# Table of elastic constant C33, Debye temperature, formation energy and band gap for crystals that contain tin

This entry gives elastic constant C33, Debye temperature, formation energy and band gap for 10 crystals that contain tin. The values come from PBEsol calculations in VASP 6.6.1.

| crystal | structure | C33 (GPa) | elastic Debye temperature (K) | formation energy (eV/atom) | band gap (eV) |
|---|---|---|---|---|---|
| Si3Sn | P-4m2 | 123 | 414.6 | 0.114 | 0.0 |
| Si7Sn | P3m1 | 188 | 462.4 | 0.089 | 0.0 |
| Ge2Sn | I4_1/amd | 89 | 271.9 | 0.047 | 0.0 |
| ZnSnN2 | P3m1 | 241 | 425.0 | 0.023 | 0.0 |
| SnS2 | I-42d | 30 | 153.4 | -0.318 | 1.8 |
| MgSnN2 | R3m | 230 | 452.4 | -0.347 | 0.0 |
| Cd2SnSe2S | I4mm | 133 | 235.5 | -0.458 | 0.0 |
| SrSnP | P4/nmm | 116 | 253.2 | -0.770 | 0.0 |
| MgSn2Br6 | P-31m | 44 | 166.8 | -1.087 | 1.6 |
| ZnSnO3 | R32 | 247 | 430.1 | -1.609 | 1.1 |

A higher Debye temperature mostly goes with a higher elastic constant C33 in this table. An example that breaks the trend is Si7Sn, whose Debye temperature of 462.4 K is higher than the 425.0 K of ZnSnN2, but whose elastic constant C33 of 188 GPa is lower than the 241 GPa of ZnSnN2.

A further case runs against the trend. Ge2Sn has a higher Debye temperature than Cd2SnSe2S (271.9 K and 235.5 K). Even so, the elastic constant C33 of Ge2Sn is lower than that of Cd2SnSe2S (89 GPa and 133 GPa). For Debye temperature, the top value is 462.4 K, for Si7Sn. The bottom value is 153.4 K, for SnS2.